# Table of formation energy and bulk modulus for crystals of space group Cmc2_1

Each of the 7 crystals of space group Cmc2_1 in the table was calculated with PBEsol in GPAW 26.7.0, and the columns give the resulting formation energy and bulk modulus.

\begin{tabular}{lrr}
\hline
crystal & formation energy (eV/atom) & bulk modulus (GPa) \\
\hline
Si3Ge2C & 0.09 & 112.66 \\
Ag2GeTe3 & -0.02 & 48.27 \\
Ag2SnTe3 & -0.07 & 45.10 \\
CdHg2Se3 & -0.34 & 51.51 \\
Ge2N2O & -0.60 & 74.30 \\
RbNaS3 & -0.76 & 18.05 \\
RbKS3 & -0.84 & 17.88 \\
\hline
\end{tabular}

The highest bulk modulus in the table belongs to Si3Ge2C (112.66 GPa), the lowest to RbKS3 (17.88 GPa). Where the bulk modulus is higher, the formation energy is usually higher too.

The tendency does not hold for Ge2N2O and Ag2GeTe3. With 74.30 GPa against 48.27 GPa, Ge2N2O leads in bulk modulus, while its formation energy of −0.60 eV/atom is lower than the −0.02 eV/atom of Ag2GeTe3. The 3 crystals that contain germanium have a mean bulk modulus of 78.41 GPa, the others a mean of 33.13 GPa.